## The minimum direct gap, effective hole mass, effective electron mass and formation energy of crystals that contain silicon

In the following table I have gathered the minimum direct gap, effective hole mass, effective electron mass and formation energy of 7 crystals that contain silicon, which were obtained from r2SCAN calculations carried out in VASP.

\begin{tabular}{lrrrrr}
\hline
crystal & structure & minimum direct gap (eV) & hole mass (mₑ) & electron mass (mₑ) & formation energy (eV/atom) \\
\hline
SiO2 & I-42d & 6.5 & 3.231 & 0.55 & -3.052 \\
Sc2Si2O7 & C2/m & 5.1 & 3.062 & 1.96 & -3.477 \\
TiSiGeO6 & P2 & 4.8 & 2.548 & 3.22 & -2.660 \\
ZrSi3C4 & P3m1 & 1.4 & 2.073 & 1.18 & -0.216 \\
SiGeS4 & I-4 & 3.0 & 1.214 & 0.94 & -0.588 \\
ZnSiN2 & Pna2\_1 & 4.2 & 1.173 & 0.34 & -1.005 \\
ZrSi4C5 & R3m & 1.0 & 0.372 & 0.34 & -0.209 \\
\hline
\end{tabular}

There is a tendency in the table for a higher formation energy to go together with a smaller minimum direct gap, even if not every crystal fits it. Not all crystals fit this pattern, as the case of SiO2 and Sc2Si2O7 shows: the formation energy of SiO2 is higher (-3.052 eV/atom against -3.477 eV/atom), while its minimum direct gap is larger (6.5 eV against 5.1 eV).

Taking only the 3 crystals that contain oxygen, the mean formation energy is -3.063 eV/atom, while for the remaining crystals it is -0.504 eV/atom. Of all the crystals in the table, ZrSi4C5 has the highest formation energy at -0.209 eV/atom, while Sc2Si2O7 has the lowest formation energy at -3.477 eV/atom.